## Transverse speed of sound, Young's modulus and elastic constant C44 computed for crystals that contain sulfur

UPET was used to calculate the transverse speed of sound, Young's modulus and elastic constant C44 of 12 crystals that contain sulfur with PET-MAD-S 1.6+D3(BJ), and the results were entered in the table.

```
crystal            transverse speed of sound (km/s)  Young's modulus (GPa)  C44 (GPa)
MgBeHgS3 (P3m1)                                2.17                   57.0       16.0
Zn2Hg2SeS3 (R3m)                               1.75                   52.8       17.0
HgS (zinc blende)                              1.18                   29.6       17.4
LiSbS2 (P-3m1)                                 2.66                   70.8       23.6
MgHgS2 (P-4m2)                                 1.78                   43.9       24.2
ZnHgS2 (P-4m2)                                 1.79                   53.7       25.2
SrS (rock salt)                                3.15                   88.8       27.7
CaS (rock salt)                                4.03                  104.3       34.0
ZnAlInS4 (I-4)                                 2.67                   65.7       34.6
Cu2HgSiS4 (I-42m)                              2.28                   74.6       36.6
ZnAlPS (R3m)                                   3.58                  106.9       37.3
Zn7Se2S5 (I-4m2)                               2.68                   85.9       45.6
```

Of the crystals listed, Zn7Se2S5 had the highest elastic constant C44, 45.6 GPa, and MgBeHgS3 had the lowest elastic constant C44, 16.0 GPa. The table showed a tendency for crystals of higher Young's modulus to have a higher elastic constant C44. Not every crystal followed this tendency. MgBeHgS3, with a Young's modulus of 57.0 GPa, had a higher Young's modulus than MgHgS2 (43.9 GPa), yet its elastic constant C44 of 16.0 GPa was lower than the 24.2 GPa of MgHgS2.